The Young's modulus and transverse speed of sound given here for 6 crystals of space group C2/m are calculated values (PET-OMat-S, UPET).

| crystal | Young's modulus (GPa) | transverse speed of sound (km/s) |
|---|---|---|
| Sc5AlN6 | 349 | 5.9 |
| Mg6TeSe5 | 93 | 3.0 |
| GaSbO4 | 134 | 3.0 |
| ZrVC2 | 358 | 4.8 |
| Al5Fe2Ni3 | 212 | 3.7 |
| Co2NiPtGe8 | 75 | 1.8 |

Of the crystals in the table, Sc5AlN6 has the highest transverse speed of sound (5.9 km/s) and Co2NiPtGe8 the lowest transverse speed of sound (1.8 km/s). A higher transverse speed of sound is mostly accompanied by a higher Young's modulus in this table. An exception is Sc5AlN6: its transverse speed of sound is higher than that of ZrVC2 (5.9 km/s against 4.8 km/s), yet its Young's modulus is lower (349 GPa against 358 GPa).